I calculated the change in volume per atom, maximum gap near the Fermi level and distance to the site's neighbours of 13 yttrium-doped crystals that contain oxygen with PBEsol in the unnamed code, and the results are in the table below.

```
crystal	crystal structure	defect	change in volume (%)	max. gap near the Fermi level (eV)	mean distance to neighbours (Å)
Bi2SeO2	I4/mmm	Y-doped, cell of 25 atoms	-0.70	0.84	2.2595
CaHgSO	P6_3mc	Y-doped, +1.6% biaxial strain in the (0001) plane, cell of 32 atoms	0.29	0.69	2.2022
ZrSiO4	I4_1/amd	Y-doped, cell of 48 atoms	1.52	4.64	2.3005
ScAlIn2O6	R3	Y-doped, cell of 40 atoms	3.65	2.60	2.2154
La2Ti2O7	Cmc2_1	Y-doped, cell of 44 atoms	-0.94	2.89	2.6697
Hf3N2O3	Cmcm	Y-doped, cell of 32 atoms	1.57	3.30	2.2424
MgZnO2	Pmc2_1	Y-doped, cell of 32 atoms	3.46	1.97	2.1397
BaTiO3	P4mm	Y-doped, cell of 40 atoms	-1.76	2.05	2.7498
Sc6TeO12	R-3	Y-doped, cell of 38 atoms	1.70	3.48	2.2372
ZrO2	Pca2_1	Y-doped, cell of 24 atoms	2.39	3.80	2.2821
Sc2O3	C2/m	Y-doped, cell of 45 atoms	1.41	3.56	2.2417
La3NbO7	Pnma	Y-doped, cell of 44 atoms	-0.71	2.95	2.3124
Hf3TiO8	P-43m	Y-doped, cell of 48 atoms	1.72	3.47	2.1119
```

Of all the crystals here, Y-doped ScAlIn2O6 has the largest change in volume per atom (3.65 %), while Y-doped BaTiO3 has the smallest (−1.76 %). As a rule, a larger distance to the site's neighbours goes with a smaller change in volume per atom in this table, with some exceptions. Y-doped ZrO2 and Y-doped CaHgSO go against this. The distance to the site's neighbours of Y-doped ZrO2 is larger (2.2821 Å against 2.2022 Å), but its change in volume per atom is larger than that of Y-doped CaHgSO (2.39 % against 0.29 %). On average, the change in volume per atom is −0.33 % for the 3 crystals that contain titanium and 1.46 % for the remaining ones.